Calculated volume per atom and density for crystals that contain bismuth

For 10 crystals that contain bismuth, the volume per atom and density were calculated at the r2SCAN level in GPAW. The results are tabulated below. No calculation was needed for the mean atomic mass, which followed from the formula.

| crystal | structure | mean atomic mass (u) | volume per atom (Å³) | density (g/cm³) |
|---|---|---|---|---|
| Cs3Bi | P6_3/mmc | 152 | 55.085 | 4.58 |
| Al2GaBi3 | Imm2 | 125 | 32.160 | 6.46 |
| KSnBi | P6_3mc | 122 | 38.640 | 5.25 |
| BiO2 | fluorite | 80 | 13.488 | 9.89 |
| Na3BiSe4 | I-43m | 74 | 26.792 | 4.60 |
| BiClF2 | P4/mmm | 71 | 27.689 | 4.23 |
| NaHf2BiO6 | Fm-3m | 68 | 13.680 | 8.31 |
| Li2BiSbS4 | P4/mmm | 59 | 20.802 | 4.72 |
| NaBiF4 | R-3m | 51 | 14.932 | 5.71 |
| B4BiAsP2 | Pmm2 | 49 | 14.040 | 5.75 |

In most cases, the crystals with the higher density showed the smaller volume per atom. Against the tendency, Al2GaBi3 shows a higher density than Li2BiSbS4 (6.46 g/cm³ vs. 4.72 g/cm³), while its volume per atom is larger (32.160 Å³ vs. 20.802 Å³).

Al2GaBi3 was the denser of the two even though its volume per atom was larger. Its atoms were heavier on average, 125 u against 59 u for Li2BiSbS4, and since density is mean atomic mass over volume per atom, this accounted for the difference. Similar density did not mean similar volume per atom here: Cs3Bi and Na3BiSe4 had 4.58 g/cm³ and 4.60 g/cm³, but 55.085 Å³ and 26.792 Å³. Of all entries, Cs3Bi had the largest volume per atom (55.085 Å³) and BiO2 the smallest (13.488 Å³).